## Point defects in crystals that contain copper: distance to the site's neighbours, change in volume per atom and density of states near the Fermi level

Listed here are 7 point defects in crystals that contain copper together with their distance to the site's neighbours, change in volume per atom and density of states near the Fermi level. The values were computed with WC in GPAW 26.7.0.

| crystal | crystal structure | defect | mean distance to neighbours (Å) | change in volume (%) | DOS within 0.4 eV of the Fermi level (states/eV per atom) |
|---|---|---|---|---|---|
| ZrCuSiAs | P4/nmm | 25% Ga | 2.723 | 0.587 | 0.21 |
| ZnCu | CsCl type | 25% Li | 2.519 | -0.904 | 0.27 |
| Cu3Pd | Cu3Au type | 16.7% Au | 2.655 | 6.621 | 0.34 |
| Al2Cu | I4/mcm | 25% V | 2.577 | 2.962 | 0.52 |
| CoCu2AuSn4 | P3m1 | 25% In | 2.665 | 0.227 | 0.53 |
| Nb2AlCu | Pmmm | 25% Zn, +1% biaxial strain in the (001) plane | 2.820 | 0.898 | 0.61 |
| ZrAlCu | Imma | 25% Hf | 3.036 | -0.456 | 0.94 |

The change in volume per atom ranges from -0.904 % for ZnCu with 25% Li to 6.621 % for Cu3Pd with 16.7% Au. In this table the distance to the site's neighbours and the change in volume per atom show no clear relation.